## Surface energy, ionisation energy, band gap and electron affinity of films with (100) faces

This brief covers 8 films with (100) faces. Their surface energy, ionisation energy, band gap and electron affinity were calculated with WC, run in SIESTA.

```
crystal         crystal structure    film  surface energy (J/m²)  ionisation energy (eV)  band gap (eV)  electron affinity (eV)
K2HBrO(100)                P2_1/m  19.0 Å                    0.2                     4.3           3.67                   0.597
Y2Si3N4O3(100)            P-42_1m  11.5 Å                    2.7                     4.5           1.62                   2.856
KAuS(100)                    Cmcm   6.3 Å                    0.3                     4.6           2.12                   2.478
GaIn2P3(100)                I-4m2   4.0 Å                    0.6                     5.2           1.53                   3.704
LaVO4(100)               I4_1/amd   3.8 Å                    0.5                     6.7           3.42                   3.270
HfTiO4(100)                 I-4m2   7.8 Å                    0.8                     6.7           2.97                   3.769
TiO2(100)                  rutile   7.0 Å                    1.0                     7.7           2.10                   5.582
GeSnO4(100)                  Cmmm  12.9 Å                    1.2                     7.9           0.45                   7.441
```

K2HBrO(100) has the largest band gap (3.67 eV), while GeSnO4(100) has the smallest band gap (0.45 eV). On the whole, the band gap falls as the surface energy rises. TiO2(100) and GaIn2P3(100) run against this: TiO2(100) has the higher surface energy (1.0 J/m² against 0.6 J/m²), yet its band gap is larger, 2.10 eV against 1.53 eV.